For 7 films with (010) faces, the ionisation energy and minimum direct gap were calculated with PBEsol. The calculations were done in Quantum ESPRESSO. The table shows the results.

```
crystal	crystal structure	film	ionisation energy (eV)	minimum direct gap (eV)
AlGaB2N4(010)	Cm	7.1 Å	5.31	2.1
Ga3AlN4(010)	Cm	4.7 Å	5.59	1.5
ZnCd3Se3S(010)	Cm	10.4 Å	5.77	1.5
Mg4TeSe3(010)	Cm	6.5 Å	5.94	2.6
Ti2N2O(010)	Cc	5.1 Å	5.96	1.8
AlAuS3(010)	Cc	22.5 Å	6.04	0.3
LaTaO4(010)	Cmc2_1	14.7 Å	6.31	3.4
```

LaTaO4(010) has a minimum direct gap of 3.4 eV. This is the largest minimum direct gap in the table. AlAuS3(010) has the smallest minimum direct gap, at 0.3 eV. The ionisation energy does not show a clear connection to the minimum direct gap here.